# Fermi velocity and net spin moment per atom computed for a set of crystals that contain palladium

For this entry we calculated the Fermi velocity and net spin moment per atom of 7 crystals that contain palladium, using LDA (VWN) as implemented in FLEUR. The crystal structures were relaxed beforehand with PBEsol, not with the method used for these values. Keep in mind that the mean atomic mass is fixed by the formula and is not an output of the calculations.

```
crystal,structure,mean Fermi velocity (×10⁵ m/s),mean atomic mass (u),net moment per atom (μB)
EuCdCuPd,F-43m,2.70,108.6,1.702
MnPd2Sb,Heusler,5.19,97.4,1.050
CoNiPd2,Cm,2.67,82.6,0.792
FePd,P4/mmm,4.52,81.1,1.597
Ni2Pd,CdI2 type,2.51,74.6,0.522
FeCoPd,Imm2,2.43,73.7,1.558
Co3Pd,R-3m,2.97,70.8,1.317
```

The largest net spin moment per atom belongs to EuCdCuPd, with 1.702 μB, and the smallest net spin moment per atom to Ni2Pd, with 0.522 μB. In this table, the mean atomic mass and the net spin moment per atom show no clear relation to each other. For CoNiPd2 the mean atomic mass is 82.6 u and the net spin moment per atom is 0.792 μB. For FePd the mean atomic mass is almost the same, 81.1 u, but the net spin moment per atom is 1.597 μB.